**Fermi velocity and minimum optical phonon frequency, calculated for crystals that contain tungsten**

Using r2SCAN in VASP 6.6.1, the Fermi velocity and minimum optical phonon frequency were calculated for 13 crystals that contain tungsten, and the results are tabulated below.

| crystal | mean Fermi velocity (×10⁵ m/s) | min. optical phonon at Γ (cm⁻¹) |
|---|---|---|
| VW (Fd-3m) | 5.03 | 192.12 |
| RhW (P4/mmm) | 7.93 | 136.57 |
| RuW2 (P-3m1) | 4.31 | 100.00 |
| TaWGe2 (P4/mmm) | 5.20 | −87.45 |
| TaW (Fd-3m) | 6.68 | 164.51 |
| TiW (Cmmm) | 4.13 | 148.10 |
| WP (I4_1md) | 4.90 | 114.67 |
| TaWAs2 (Pmm2) | 4.35 | 77.27 |
| TaWN2 (Pmm2) | 5.16 | 140.41 |
| NbW3 (Fm-3m) | 7.88 | 172.10 |
| AlW (WC type) | 6.71 | 182.17 |
| TaW (Cmmm) | 6.48 | 143.03 |
| V3W (Fm-3m) | 4.44 | 203.68 |

No clear link between the minimum optical phonon frequency and the Fermi velocity appears in these data. Splitting the table, the 5 crystals that contain tantalum give a mean minimum optical phonon frequency of 87.55 cm⁻¹, and the rest give 156.18 cm⁻¹. Where a phonon frequency in the table is negative, it should be read as imaginary, and the structure is then not stable in this arrangement.